### Computed electron affinity and band gap of selected films with (001) faces

For 10 films with (001) faces, the electron affinity and band gap given here were calculated with AM05, using SIESTA.

| crystal | crystal structure | film | electron affinity (eV) | band gap (eV) |
|---|---|---|---|---|
| Ta2ZnO6(001) | P4_2/mnm | 13.7 Å | 4.581 | 2.441 |
| Sn(001) | diamond | 11.6 Å, H-capped | 4.225 | 0.440 |
| Si(001) | diamond | 8.2 Å, H-capped | 3.652 | 1.430 |
| RbReO4(001) | I4_1/a | 16.2 Å | 3.130 | 4.187 |
| Zn3AsP5(001) | – | 14 Å, As at the surface | 3.038 | 1.458 |
| YNbO4(001) | P2/c | 5.3 Å | 2.947 | 4.032 |
| AgAsO2(001) | C2 | 18.9 Å | 2.748 | 2.293 |
| MgS(001) | rock salt | 7.8 Å | 2.721 | 2.651 |
| PbF2(001) | Pnma | 15.7 Å | 1.929 | 4.344 |
| NaBr(001) | rock salt | 11.9 Å | 1.722 | 4.470 |

The band gap and the electron affinity tend to move in opposite directions: a larger band gap usually comes with a smaller electron affinity. RbReO4(001) goes against this trend. Its band gap is larger than that of AgAsO2(001), 4.187 eV against 2.293 eV. Yet its electron affinity is larger, 3.130 eV against 2.748 eV.